# Table of films with (110) faces with band gap, electron affinity and ionisation energy

The table holds 14 films with (110) faces. It lists their band gap, electron affinity and ionisation energy. VASP was used to compute these with HSE06. A separate relaxation with PBE gave the crystal structures.

```
crystal       crystal structure                     film  band gap (eV)  electron affinity (eV)  ionisation energy (eV)
HfC(110)            zinc blende                    3.6 Å          1.292                    2.89                   4.179
InAs(110)           zinc blende                   10.9 Å          1.179                    4.06                   5.241
CdSe(110)           zinc blende                   10.9 Å          2.090                    4.17                   6.259
ZnGeP2(110)               I-42d                    3.9 Å          2.039                    4.14                   6.181
Li2S(110)          antifluorite                    6.1 Å          4.149                    1.91                   6.055
Ge(110)                 diamond         18.3 Å, H-capped          0.928                    3.74                   4.667
HfSiTe4(110)             Cmc2_1                    7.6 Å          0.889                    4.18                   5.067
BAs(110)            zinc blende                   10.2 Å          1.190                    4.43                   5.617
BiVO4(110)             I4_1/amd                    7.8 Å          3.459                    4.98                   8.437
LiInTe2(110)              I-42d                    4.6 Å          2.449                    3.64                   6.085
RbKAu2(110)             Heusler                   11.6 Å          0.885                    2.57                   3.451
SiO2(110)                rutile                   15.0 Å          5.556                    3.65                   9.208
In2BiAs(110)                  –  10 Å, As at the surface          0.406                    4.45                   4.855
YScN2(110)               P4/mmm                   14.2 Å          1.056                    2.71                   3.770
```

- SiO2(110) has the largest band gap in the table, at 5.556 eV. In2BiAs(110) has the smallest, at 0.406 eV.
- Crystals with a larger band gap mostly have a higher ionisation energy as well. This is a tendency, not a strict rule.
- HfC(110) and HfSiTe4(110) go against this tendency. HfC(110) has the larger band gap, 1.292 eV against 0.889 eV. Yet its ionisation energy is lower, 4.179 eV against 5.067 eV.
- Consider the 3 crystals that contain arsenic. On average their band gap is 0.925 eV. The other crystals average 2.254 eV.